# Volume per atom, Poisson's ratio and transverse speed of sound of crystals that contain oxygen

For 7 crystals that contain oxygen, the volume per atom, Poisson's ratio and transverse speed of sound were obtained from MACE-MPA-0 calculations in MACE and are collected in the following table.

| crystal | structure | volume per atom (Å³) | Poisson's ratio | transverse speed of sound (km/s) |
|---|---|---|---|---|
| HfTi2Si3O12 | P1 | 16.971 | 0.1805 | 2.54 |
| SrCaSn2O6 | P4/mmm | 13.668 | 0.2616 | 3.84 |
| Sc2TeSeO | P1 | 20.147 | 0.2878 | 2.10 |
| Y2ZrO5 | Pnma | 14.812 | 0.2962 | 3.33 |
| HfSO | P2_13 | 15.290 | 0.3070 | 2.71 |
| Ti2CoO4 | spinel | 11.060 | 0.3686 | 3.16 |
| NbAlO4 | I4_1/a | 10.117 | 0.3944 | 2.84 |

On the whole, crystals with a larger volume per atom are found to have a lower Poisson's ratio. An exception is found for HfSO and SrCaSn2O6. The volume per atom of HfSO is larger (15.290 Å³ against 13.668 Å³), yet its Poisson's ratio is higher (0.3070 against 0.2616). Among the crystals considered, Sc2TeSeO has the largest volume per atom, at 20.147 Å³, while the smallest volume per atom, 10.117 Å³, is obtained for NbAlO4.